Calculated static permittivity, lattice parameter a, minimum direct gap and electronic permittivity of crystals with the rock-salt structure

For 10 crystals with the rock-salt structure, we calculated the static permittivity, lattice parameter a, minimum direct gap and electronic permittivity with PBEsol, using the unnamed plane-wave code, and the results are collected in the table below.

\begin{tabular}{lrrrr}
\hline
crystal & static relative permittivity & a (Å) & minimum direct gap (eV) & electronic relative permittivity \\
\hline
TlBr & 18.6 & 6.559 & 1.83 & 5.4 \\
TlI & 17.8 & 6.884 & 1.77 & 6.6 \\
LiBr & 12.6 & 5.411 & 4.99 & 3.6 \\
AgCl & 12.4 & 5.447 & 3.06 & 5.5 \\
LiCl & 11.5 & 5.064 & 6.35 & 3.1 \\
SrTe & 11.5 & 6.607 & 2.33 & 6.2 \\
KH & 7.8 & 5.605 & 3.25 & 2.8 \\
NaI & 7.3 & 6.404 & 3.59 & 3.5 \\
NaBr & 6.5 & 5.927 & 4.07 & 2.9 \\
NaCl & 6.0 & 5.602 & 5.01 & 2.6 \\
\hline
\end{tabular}

The minimum direct gap and the lattice parameter a largely run against each other, so a larger minimum direct gap mostly comes with a smaller lattice parameter a. Compare NaBr with AgCl. The minimum direct gap is larger for NaBr (4.07 eV against 3.06 eV), but the lattice parameter a of NaBr is larger (5.927 Å against 5.447 Å). Going down the group in the series NaCl 5.602 Å, NaBr 5.927 Å, NaI 6.404 Å, each replacement raises the lattice parameter a.